**Table of volume per atom, density of states near the Fermi level and density for crystals of four elements**

Calculated volume per atom, density of states near the Fermi level and density of 8 crystals of four elements. Method PBEsol, program VASP 6.6.1. Mean atomic mass: from the formula, not from the calculations.

| crystal | structure | mean atomic mass (u) | volume per atom (Å³) | DOS within 0.2 eV of the Fermi level (states/eV per atom) | density (g/cm³) |
|---|---|---|---|---|---|
| Mg2ZnGeS4 | P4mm | 39.36 | 17.4 | 0.1 | 3.7 |
| Ga3SbPN | P3m1 | 62.65 | 19.6 | 0.2 | 5.3 |
| SrCoCO2 | P4/mmm | 38.11 | 11.4 | 0.7 | 5.6 |
| LaRu2SbO6 | R32 | 55.88 | 11.8 | 0.6 | 7.8 |
| Al2CuAg2Ir | P-4m2 | 87.58 | 17.5 | 0.3 | 8.3 |
| TaGaNi3Cu3 | Pmmm | 77.17 | 12.1 | 1.0 | 10.6 |
| CoNi3GePb | P3m1 | 85.81 | 13.2 | 0.8 | 10.8 |
| PdIr2RuGe4 | Pm | 110.31 | 15.2 | 0.4 | 12.0 |

Volume per atom is largest for Ga3SbPN (19.6 Å³) and smallest for SrCoCO2 (11.4 Å³). Crystals with a higher density of states near the Fermi level mostly have a smaller volume per atom. For TaGaNi3Cu3 the density of states near the Fermi level is higher than for SrCoCO2 (1.0 states/eV per atom, 0.7 states/eV per atom), but the volume per atom is larger (12.1 Å³, 11.4 Å³).